Crystals that contain oxygen, density and electronic permittivity

The following 10 crystals that contain oxygen are listed with their density and electronic permittivity, as calculated in the unnamed plane-wave code with r2SCAN. The column of mean atomic mass follows directly from each formula.

| crystal | structure | mean atomic mass (u) | density (g/cm³) | electronic relative permittivity |
|---|---|---|---|---|
| SnPbO3 | R3m | 75 | 9.0 | 5.212 |
| Ba2LaTaO6 | R-3 | 69 | 7.1 | 4.312 |
| La2C2SO | Cm | 58 | 4.6 | 4.823 |
| Ba2ZnMoO6 | Fm-3m | 53 | 6.6 | 4.923 |
| YCuO2 | P6_3/mmc | 46 | 5.0 | 4.636 |
| TeO3 | R-3c | 44 | 6.3 | 4.544 |
| SeO2 | P2_12_12_1 | 37 | 4.0 | 3.761 |
| SnSiO4 | Cmmm | 35 | 5.9 | 3.742 |
| Mg4SiSnO8 | F-43m | 27 | 4.3 | 3.164 |
| SiO2 | P2_1/c | 20 | 2.6 | 2.357 |

In most cases, the higher the electronic permittivity, the higher the mean atomic mass. Ba2ZnMoO6 and Ba2LaTaO6 depart from this. The electronic permittivity of Ba2ZnMoO6 is higher (4.923 against 4.312), but its mean atomic mass is lower (53 u against 69 u).

Calculations of this kind do not determine which crystals can be made. Some of those listed exist only on paper.